Below are calculated density and lattice parameter a for 6 crystals of space group P-6m2 that contain platinum. The method throughout is LDA, and the code is the unnamed code.

```json
[
  {"crystal": "AgAu2Pt", "density (g/cm³)": 18.197, "a (Å)": 2.793},
  {"crystal": "NiAu2Pt", "density (g/cm³)": 18.348, "a (Å)": 2.742},
  {"crystal": "Au2PdPt", "density (g/cm³)": 18.612, "a (Å)": 2.764},
  {"crystal": "PtMoSe4", "density (g/cm³)": 8.534, "a (Å)": 3.330},
  {"crystal": "Pd2Pt2SiGe", "density (g/cm³)": 13.780, "a (Å)": 4.202},
  {"crystal": "Au2PtIr", "density (g/cm³)": 20.963, "a (Å)": 2.744}
]
```

There is a rough trend in the table: a larger lattice parameter a mostly comes with a lower density. Take Au2PdPt (lattice parameter a 2.764 Å, density 18.612 g/cm³) and NiAu2Pt (lattice parameter a 2.742 Å, density 18.348 g/cm³). The first has the larger lattice parameter a, but its density is higher, which goes against the trend.